## Table of change in volume per atom, distance to the site's neighbours and maximum gap near the Fermi level for vanadium-doped crystals

This data set lists the change in volume per atom, distance to the site's neighbours and maximum gap near the Fermi level of 9 vanadium-doped crystals. All values were calculated with r2SCAN in the unnamed plane-wave code.

```
crystal    crystal structure                     defect  change in volume (%)  mean distance to neighbours (Å)  max. gap near the Fermi level (eV)
ZnAg2SnS4              I-42m  V-doped, cell of 32 atoms                 -1.95                           2.2396                               0.516
In2O3                   R-3c  V-doped, cell of 40 atoms                 -1.27                           2.0638                               2.009
Ta3N5                   Cmcm  V-doped, cell of 48 atoms                 -0.72                           2.0613                               1.372
BaZrO3                I4/mcm  V-doped, cell of 40 atoms                 -1.93                           1.9930                               1.316
Ba2ZrO4               I4/mmm  V-doped, cell of 35 atoms                 -2.24                           1.9752                               1.349
TaNbO5                  P2/m  V-doped, cell of 28 atoms                 -1.82                           1.9577                               1.789
LiNbO3                   R3c  V-doped, cell of 40 atoms                 -1.16                           1.9354                               3.263
NbGaO4                  P2/c  V-doped, cell of 48 atoms                 -0.97                           1.9175                               2.756
MgSiN2                Pna2_1  V-doped, cell of 32 atoms                  1.77                           1.8684                               2.110
```

Across the set, maximum gap near the Fermi level ranges from 0.516 eV for V-doped ZnAg2SnS4 to 3.263 eV for V-doped LiNbO3. In most cases, the entries with a larger maximum gap near the Fermi level are those with a smaller distance to the site's neighbours. V-doped In2O3 and V-doped Ba2ZrO4 go against this tendency. The maximum gap near the Fermi level of V-doped In2O3 is larger (2.009 eV compared with 1.349 eV), but its distance to the site's neighbours, at 2.0638 Å, is larger than the 1.9752 Å of V-doped Ba2ZrO4. The 3 crystals that contain niobium have a mean maximum gap near the Fermi level of 2.603 eV. For the remaining entries the mean is 1.445 eV.